Calculated with PBEsol in Quantum ESPRESSO 7.5, the Debye temperature, c-axis thermal expansion coefficient at 300 K and estimated Vickers hardness of 11 crystals that contain boron are collected in the table below.

| crystal | structure | elastic Debye temperature (K) | c-axis thermal expansion coefficient at 300 K (×10⁻⁶/K) | estimated Vickers hardness (GPa) |
|---|---|---|---|---|
| AlBAs2 | R3m | 468.69 | 3.3 | 9.04 |
| B2SbAs | R3m | 548.27 | 4.2 | 15.31 |
| AlBP2 | P3m1 | 688.42 | 1.2 | 10.87 |
| GaBAs2 | R3m | 438.45 | 5.2 | 9.77 |
| BAs | wurtzite | 682.07 | 4.1 | 19.58 |
| BN | wurtzite | 1903.94 | 1.7 | 58.73 |
| AlBP2 | R3m | 689.60 | 1.8 | 10.90 |
| AlBN2 | R3m | 1070.01 | 0.5 | 21.37 |
| B2PN | P-4m2 | 1302.92 | 2.1 | 32.37 |
| GaBPN | P3m1 | 750.21 | 3.0 | 18.00 |
| B3PN2 | I-4m2 | 1452.08 | 2.7 | 38.34 |

C-axis thermal expansion coefficient at 300 K ranges from 0.5 ×10⁻⁶/K for AlBN2 up to 5.2 ×10⁻⁶/K for GaBAs2. Where Debye temperature is higher, c-axis thermal expansion coefficient at 300 K is usually smaller.

One exception: B3PN2 has the higher Debye temperature (1452.08 K against 688.42 K for AlBP2 (P3m1)), yet its c-axis thermal expansion coefficient at 300 K (2.7 ×10⁻⁶/K) is larger than that of AlBP2 (P3m1) (1.2 ×10⁻⁶/K). Another departure from the trend involves BN and AlBN2. Although the Debye temperature of BN is higher (1903.94 K versus 1070.01 K), its c-axis thermal expansion coefficient at 300 K of 1.7 ×10⁻⁶/K is larger than the value of 0.5 ×10⁻⁶/K for AlBN2. C-axis thermal expansion coefficient at 300 K increases at every step of the series AlBN2 0.5 ×10⁻⁶/K, AlBP2 (R3m) 1.8 ×10⁻⁶/K, AlBAs2 3.3 ×10⁻⁶/K, where a single element moves down its group. With a Debye temperature of 688.42 K for AlBP2 (P3m1) and 682.07 K for BAs, the two are close in Debye temperature. Their c-axis thermal expansion coefficients at 300 K, 1.2 ×10⁻⁶/K and 4.1 ×10⁻⁶/K, are not. Averaged over the 4 crystals that contain arsenic, the c-axis thermal expansion coefficient at 300 K is 4.2 ×10⁻⁶/K, against 1.9 ×10⁻⁶/K for the rest.